Computed formation energies for crystals of space group Pm

For 12 crystals of space group Pm, the formation energies were calculated with PBEsol, using GPAW, and are collected in the table. The mean atomic mass is derived from the chemical formula rather than from the calculations.

| crystal | formation energy (eV/atom) | mean atomic mass (u) |
|---|---|---|
| Ni3Cu3Sn2 | −0.1327 | 75.52 |
| Ge4Te3S | −0.1291 | 88.17 |
| Pd2PtSnTe4 | −0.2584 | 129.63 |
| HfTi2IrSi4 | −0.6844 | 72.35 |
| NiPdIr2SiGe3 | −0.4755 | 99.44 |
| NbSi5SnC5 | 0.1309 | 34.34 |
| KInH2Se2 | −0.3519 | 52.31 |
| Mg2GeSnO6 | −1.9893 | 33.59 |
| ZrTi2CoSi4 | −0.6439 | 44.78 |
| Al5Ni2Cu | −0.3039 | 39.48 |
| CdCo3O4 | −0.6442 | 44.15 |
| Zn6WTeN8 | −0.0815 | 50.99 |

- The mean atomic mass and the formation energy do not appear to be related in any clear way here.
- The highest formation energy in the table is found for NbSi5SnC5 (0.1309 eV/atom), the lowest for Mg2GeSnO6 (−1.9893 eV/atom).
- Among the listed crystals, 3 contain germanium. Their mean formation energy is −0.8646 eV/atom, compared with −0.3300 eV/atom for the rest.